Computed minimum direct gaps in crystals of space group Cmmm

For 9 crystals of space group Cmmm, the minimum direct gaps were calculated with HSE06, using VASP. The values are collected below. Structural relaxation was done first, with PBE, and the calculations here were run on the resulting structures. The mean atomic mass is not a calculated result. It follows directly from the formula.

```
crystal	mean atomic mass (u)	minimum direct gap (eV)
VAlO4	23.65	1.48
MgZnO2	30.42	3.65
TiGe3O8	32.81	1.68
Nb2O5	37.97	3.34
TiSnO4	38.43	3.24
Hf3TiO8	59.28	3.15
TaInO4	59.96	3.99
KScBr4	67.28	3.78
Ba2I2O	108.89	3.67
```

The largest minimum direct gap in the set belongs to TaInO4 at 3.99 eV, the smallest to VAlO4 at 1.48 eV. Crystals with a higher mean atomic mass mostly have a larger minimum direct gap as well, though not in every case. Compare Hf3TiO8 and MgZnO2: the mean atomic mass is 59.28 u for Hf3TiO8 and 30.42 u for MgZnO2, while the minimum direct gap is 3.15 eV and 3.65 eV. So here the higher mean atomic mass goes with the smaller minimum direct gap.